# Band gap, formation energy, mean nearest-neighbour distance and density for a set of crystals of space group Cm that contain nitrogen

We ran AM05 calculations in SIESTA 5.4.2 for 10 crystals of space group Cm that contain nitrogen and report their band gap, formation energy, mean nearest-neighbour distance and density in the following table.

<table>
<tr><th>crystal</th><th>band gap (eV)</th><th>formation energy (eV/atom)</th><th>mean nearest-neighbour distance (Å)</th><th>density (g/cm³)</th></tr>
<tr><td>TiWN</td><td>0.00</td><td>-1.06</td><td>2.07</td><td>11.459</td></tr>
<tr><td>Sc2AlInN4</td><td>1.22</td><td>-1.33</td><td>2.16</td><td>5.470</td></tr>
<tr><td>Ti4SN4O</td><td>1.78</td><td>-1.68</td><td>1.91</td><td>2.938</td></tr>
<tr><td>AlGa2N3</td><td>2.59</td><td>-0.93</td><td>1.92</td><td>5.167</td></tr>
<tr><td>TaNb2CN2</td><td>0.00</td><td>-1.09</td><td>2.22</td><td>10.383</td></tr>
<tr><td>AlB6As3N4</td><td>0.00</td><td>-0.44</td><td>1.75</td><td>4.695</td></tr>
<tr><td>Sc2AlGa3N6</td><td>2.44</td><td>-1.12</td><td>1.96</td><td>4.627</td></tr>
<tr><td>AlGa3In2N6</td><td>0.66</td><td>-0.51</td><td>1.96</td><td>5.985</td></tr>
<tr><td>Al2GaIn3N6</td><td>0.80</td><td>-0.53</td><td>1.97</td><td>5.776</td></tr>
<tr><td>Zr2TaNbN4</td><td>0.00</td><td>-1.73</td><td>2.21</td><td>9.590</td></tr>
</table>

Compare AlB6As3N4 (density 4.695 g/cm³, band gap 0.00 eV) with Sc2AlGa3N6 (density 4.627 g/cm³, band gap 2.44 eV): close in the first, clearly apart in the second. In most cases, the crystal with the higher density has the smaller band gap. Compare Al2GaIn3N6 and AlB6As3N4: Al2GaIn3N6 has a higher density, 5.776 g/cm³ against 4.695 g/cm³, and still its band gap of 0.80 eV is larger than the 0.00 eV of AlB6As3N4. Band gaps calculated with AM05 are usually smaller than measured ones.